**Films with (110) faces compared by surface energy and net spin moment per atom**

Values for surface energy and net spin moment per atom of 15 films with (110) faces come from PBEsol calculations run in the unnamed plane-wave code.

| crystal | crystal structure | film | surface energy (J/m²) | net moment per atom (μB) |
|---|---|---|---|---|
| VCo2Sn(110) | Heusler | 4.2 Å | 1.537 | 0.000 |
| Ti3Sn(110) | Fm-3m | 4.6 Å | 1.597 | 0.064 |
| MgVO3(110) | Cmcm | 9.3 Å | 1.194 | 0.200 |
| Ca2Ti2MnO8(110) | C2/m | 15.6 Å | 0.962 | 0.231 |
| Ga3Co2Ir(110) | P4/mmm | 4.1 Å | 1.803 | 0.278 |
| TiMnRhGe(110) | F-43m | 8.4 Å | 2.179 | 0.300 |
| NiWO4(110) | P2/c | 7.1 Å | 0.802 | 0.333 |
| La2Co3(110) | Cmce | 6.4 Å | 1.354 | 0.336 |
| NiPd(110) | P4/mmm | 7.5 Å | 2.103 | 0.561 |
| Ni(110) | fcc | 3.7 Å | 2.696 | 0.783 |
| FeRu2Pb(110) | Heusler | 6.6 Å | 1.638 | 0.860 |
| MnRhSb(110) | half-Heusler | 6.4 Å | 1.460 | 1.312 |
| FeCo2Ni3(110) | P4mm | 5.2 Å | 2.818 | 1.420 |
| Cr3Te4(110) | C2/m | 3.7 Å | 0.558 | 1.429 |
| EuO(110) | rock salt | 5.3 Å | 1.342 | 3.492 |

The net spin moment per atom ranges from 0.000 μB for VCo2Sn(110) to 3.492 μB for EuO(110). The surface energy says little about the net spin moment per atom here. Similar surface energy does not mean similar net spin moment per atom: La2Co3(110) and EuO(110) have 1.354 J/m² and 1.342 J/m², but 0.336 μB and 3.492 μB.